### Surface energy and mean nearest-neighbour distance across films with (0001) faces

Values for surface energy and mean nearest-neighbour distance of 10 films with (0001) faces come from PET-OMAD-S+D3(BJ) calculations run in UPET.

```
crystal       crystal structure    film  surface energy (J/m²)  mean nearest-neighbour distance (Å)
AlGaO3(0001)                R-3   4.4 Å                   1.61                               1.8053
Y2O3(0001)                 R-3c  10.0 Å                   1.87                               2.1500
GeO2(0001)               P3_121   7.5 Å                   1.10                               1.7575
MgSnO3(0001)                R-3  14.1 Å                   1.37                               2.0036
Si3N4(0001)              P6_3/m   5.8 Å                   3.12                               1.6611
Sn3N4(0001)              P6_3/m   8.7 Å                   1.94                               2.0060
Rh2O3(0001)                R-3c   6.9 Å                   1.90                               1.9502
In2S3(0001)                R-3c   8.8 Å                   0.34                               2.5620
Ge3N4(0001)              P6_3/m   6.2 Å                   2.34                               1.7767
CrSi2(0001)              P6_422   8.4 Å                   2.80                               2.3841
```

I see no consistent link between the mean nearest-neighbour distance and the surface energy in these data. The largest mean nearest-neighbour distance belongs to In2S3(0001) (2.5620 Å) and the smallest to Si3N4(0001) (1.6611 Å).